We calculate the maximum shift of a host atom, outward shift of the neighbours and defect formation energy of 8 point defects in crystals that contain zinc with MACE-MPA-0, running MACE 0.3.16, and collect the results in this table.

| crystal | crystal structure | defect | max. shift of a host atom (Å) | mean outward shift of neighbours (Å) | defect formation energy (eV) |
|---|---|---|---|---|---|
| Mg5ZnO6 | C2/m | O vacancy (next to 4 Mg and 2 Zn), cell of 23 atoms | 0.50 | -0.037 | 5.97 |
| MgZn2O3 | Pmm2 | Zn vacancy (site 1 of 3), cell of 23 atoms | 0.26 | 0.183 | 4.91 |
| Mg3ZnO4 | P-6m2 | Mg vacancy (site 1 of 2), cell of 31 atoms | 0.20 | 0.157 | 6.46 |
| Zn2HgS3 | P6_3mc | Zn vacancy (site 1 of 2), cell of 35 atoms | 0.18 | 0.017 | 3.38 |
| MnZnS2 | Cm | Zn vacancy, cell of 31 atoms | 0.10 | 0.038 | 2.14 |
| ZnCu2GeS4 | I-42m | Cu vacancy, cell of 31 atoms | 0.09 | -0.060 | 0.56 |
| MgZnSi2N4 | P2_1 | N vacancy (site 4 of 4), cell of 31 atoms | 0.08 | -0.068 | 4.66 |
| MgZnSi2O6 | R3 | Zn-on-Mg antisite, cell of 40 atoms | 0.03 | 0.022 | 3.05 |

At 0.50 Å, the maximum shift of a host atom of the O vacancy in Mg5ZnO6 is the largest in the table. The Zn-on-Mg antisite in MgZnSi2O6 sits at the other end with 0.03 Å. The data show a tendency for the maximum shift of a host atom to follow the defect formation energy, so crystals with a higher defect formation energy mostly show a larger maximum shift of a host atom. The tendency does not hold for the N vacancy in MgZnSi2N4 and the Zn vacancy in MnZnS2. Although the N vacancy in MgZnSi2N4 has a higher defect formation energy (4.66 eV, against 2.14 eV for the Zn vacancy in MnZnS2), its maximum shift of a host atom of 0.08 Å is smaller than the 0.10 Å of the Zn vacancy in MnZnS2. For the 4 crystals that contain oxygen, the maximum shift of a host atom averages 0.25 Å, compared with 0.11 Å for the rest. Neutral defects only: the energies count atoms as exchanged with the pure elements.